**Calculated gap between filled and empty levels and substitution energy for point defects in crystals that contain zinc**

We have now calculated the gap between filled and empty levels and substitution energy for 9 point defects in crystals that contain zinc, using r2SCAN+D3(BJ) in the unnamed plane-wave code, and the results are collected in the table.

| crystal | crystal structure | defect | gap between filled and empty levels (eV) | substitution energy (eV) |
|---|---|---|---|---|
| Zn4BeTe2Se3 | Imm2 | Al-doped, cell of 30 atoms | 0.0 | 1.56 |
| Mg3Zn2O5 | R-3m | Bi-doped, cell of 70 atoms | 0.0 | 5.28 |
| ZnSnAs2 | I-42d | Cd-doped, cell of 32 atoms | 0.3 | 0.37 |
| ZnSnP2 | I-42d | Se-doped, cell of 40 atoms | 0.9 | 2.60 |
| ZnGa2O4 | spinel | As-doped, cell of 28 atoms | 1.5 | 4.23 |
| Zn2PN3 | Cmc2_1 | As-doped, cell of 36 atoms | 2.3 | 3.54 |
| ZnS | R3m | Br-doped, cell of 30 atoms | 0.0 | 2.59 |
| ZnAg2SiS4 | Pc | Cl-doped, cell of 32 atoms | 0.0 | 1.81 |
| ZnGeAs2 | I-42d | Si-doped, cell of 40 atoms | 0.8 | -0.21 |

Across these crystals, the gap between filled and empty levels does not follow the substitution energy in any obvious direction.

We treat the defects as neutral, with energies given for exchange of atoms with the pure elements.